Tabulated volume per atom and density of states near the Fermi level for crystals of space group R32

Here we turn to 8 crystals of space group R32. Their volume per atom and density of states near the Fermi level, as listed in the table, come from calculations with PBEsol performed in GPAW 26.7.0. Only the mean atomic mass is independent of the calculations. It is obtained from the formula of each crystal.

| crystal | volume per atom (Å³) | mean atomic mass (u) | DOS within 0.2 eV of the Fermi level (states/eV per atom) |
|---|---|---|---|
| Cr3Mo3Ge2 | 13.3 | 74 | 0.684 |
| Ta3Nb3Si2 | 16.3 | 110 | 1.136 |
| Ta3Nb3Ge2 | 16.7 | 121 | 1.213 |
| PtMo2 | 15.0 | 129 | 0.847 |
| Ta3Nb3Sn2 | 18.2 | 132 | 1.283 |
| Ta3Nb3Pb2 | 18.7 | 154 | 1.212 |
| Pb5P | 27.2 | 178 | 0.524 |
| Au5Sn | 18.1 | 184 | 0.268 |

Within this set, Pb5P shows the largest volume per atom and Cr3Mo3Ge2 the smallest. The table shows a general tendency for the mean atomic mass to rise with the volume per atom, even if individual crystals depart from it.

Counter to this trend, the volume per atom of Ta3Nb3Pb2 (18.7 Å³) is larger than that of Au5Sn (18.1 Å³), and yet the mean atomic mass of Ta3Nb3Pb2 (154 u) is lower than that of Au5Sn (184 u). Similar as they are in volume per atom (18.2 Å³ for Ta3Nb3Sn2, 18.1 Å³ for Au5Sn), these two crystals are far apart in mean atomic mass (132 u and 184 u).